Calculated values of lattice parameter c and volume per atom for crystals of space group C2/m that contain bismuth

Listed below are the lattice parameter c and volume per atom of 7 crystals of space group C2/m that contain bismuth, as calculated with HSE06 in the unnamed plane-wave code. Unlike the other quantities, the mean atomic mass was not calculated but derived from the formula.

```
crystal        mean atomic mass (u)  c (Å)  volume per atom (Å³)
Ba2Na4SrCaBi4                 110.9   9.16                  34.1
Ba2SrCaAg4Bi4                 139.1   8.56                  31.0
Ba2SrCaLi4Bi4                 105.5   8.57                  30.2
Ba2SrCaCu4Bi4                 124.4   8.13                  28.7
Cd2Ag3BiO6                     71.1   6.66                  15.8
Ba2TaBiO6                      76.1   6.09                  15.7
MgBi2O6                        59.8   6.67                  13.6
```

- A broad positive relation between lattice parameter c and volume per atom is seen: the crystals with a larger lattice parameter c mostly show a larger volume per atom.
- An exception to this tendency is provided by Ba2SrCaLi4Bi4 and Ba2SrCaAg4Bi4: Ba2SrCaLi4Bi4 has the larger lattice parameter c of the two (8.57 Å against 8.56 Å), yet its volume per atom (30.2 Å³) is smaller than that of Ba2SrCaAg4Bi4 (31.0 Å³).
- Averaged over the 4 crystals that contain calcium, the lattice parameter c is 8.61 Å. For the other crystals, the average is 6.47 Å.
- Values of the lattice parameter c range from 6.09 Å for Ba2TaBiO6 to 9.16 Å for Ba2Na4SrCaBi4.